# Calculated density of states near the Fermi level and Fermi velocity for crystals of space group P4/mmm

For 7 crystals of space group P4/mmm I computed the density of states near the Fermi level and Fermi velocity using vdW-DF2 as implemented in SIESTA 5.4.2. The values are collected below. The geometries come from an earlier relaxation with PBEsol. The column with mean atomic mass is taken from the formula, not from any calculation.

```
crystal  DOS within 0.2 eV of the Fermi level (states/eV per atom)  mean atomic mass (u)  mean Fermi velocity (×10⁵ m/s)
ZrTiN2                                                       0.429                 41.78                           7.007
Co2SiGe                                                      0.763                 54.65                           2.964
FeNi3                                                        1.129                 57.98                           2.831
FeCo3                                                        1.011                 58.16                           3.223
Mn2CoPd                                                      0.463                 68.81                           3.748
FePd3                                                        0.697                 93.78                           4.900
Hg2SeS                                                       0.398                128.05                           5.197
```

On the whole, the density of states near the Fermi level is lower where the Fermi velocity is higher. ZrTiN2 does not fit this: its Fermi velocity is higher than that of Hg2SeS (7.007 ×10⁵ m/s against 5.197 ×10⁵ m/s), yet its density of states near the Fermi level is higher (0.429 states/eV per atom against 0.398 states/eV per atom). ZrTiN2 has the highest Fermi velocity in the table, 7.007 ×10⁵ m/s, and FeNi3 the lowest, 2.831 ×10⁵ m/s. The 3 crystals that contain cobalt have a mean Fermi velocity of 3.312 ×10⁵ m/s, the others one of 4.984 ×10⁵ m/s.